Calculated with PBEsol in VASP, the bulk modulus and Young's modulus of 11 crystals of two elements are set out below. Mean atomic masses are taken from the formulae and do not come from the calculations.

| crystal | mean atomic mass (u) | bulk modulus (GPa) | Young's modulus (GPa) |
|---|---|---|---|
| K3Li (Fm-3m) | 31.06 | 5 | 4.34 |
| Mg3Bi2 (C2/m) | 98.17 | 40 | 41.41 |
| LaTe (NiAs type) | 133.25 | 59 | 66.97 |
| Mg2Ag (I4/mmm) | 52.16 | 54 | 69.89 |
| GeTe (NiAs type) | 100.11 | 55 | 76.91 |
| BaSi2 (P4_332) | 64.50 | 58 | 87.91 |
| Ti2O3 (P-3m1) | 28.75 | 61 | 92.81 |
| TaW (CsCl type) | 182.39 | 265 | 217.66 |
| OsP4 (P2_1/c) | 62.83 | 181 | 286.76 |
| OsSi (CsCl type) | 109.16 | 317 | 369.02 |
| SiC5 (P-3m1) | 14.69 | 322 | 686.56 |

The values of Young's modulus span the interval between K3Li, with 4.34 GPa, and SiC5, with 686.56 GPa. There is a general tendency for a higher bulk modulus to be accompanied by a higher Young's modulus. Compare LaTe with GeTe: the bulk modulus is 59 GPa for LaTe and 55 GPa for GeTe, so higher for LaTe, whereas the Young's modulus of LaTe, 66.97 GPa, is lower than that of GeTe, 76.91 GPa.